Computed maximum gap near the Fermi level and distance to the site's neighbours of palladium-doped crystals

We consider 6 palladium-doped crystals. Their maximum gap near the Fermi level and distance to the site's neighbours were computed in the unnamed plane-wave code at the r2SCAN+D3(BJ) level and are listed below.

```
crystal,crystal structure,defect,max. gap near the Fermi level (eV),mean distance to neighbours (Å)
NiO2,CdI2 type,"Pd-doped, cell of 54 atoms",1.3,1.97
HfTiO4,I-4m2,"Pd-doped, cell of 30 atoms",1.7,2.01
Ag2BiO3,Pc,"Pd-doped, cell of 24 atoms",0.9,2.02
CuSbS2,Pnma,"Pd-doped, cell of 32 atoms",0.7,2.38
InSe,R3m,"Pd-doped, cell of 28 atoms",0.3,2.51
Sb2Te3,R-3m,"Pd-doped, cell of 35 atoms",0.3,2.81
```

An inverse trend is visible. Crystals with a larger maximum gap near the Fermi level mostly show a smaller distance to the site's neighbours. Compare Pd-doped HfTiO4 and Pd-doped NiO2. The maximum gap near the Fermi level of Pd-doped HfTiO4 is larger, at 1.7 eV against 1.3 eV. Yet its distance to the site's neighbours is larger: 2.01 Å against 1.97 Å. Of the crystals listed, 3 contain oxygen. Their mean maximum gap near the Fermi level is 1.3 eV. The mean for the remainder is 0.4 eV.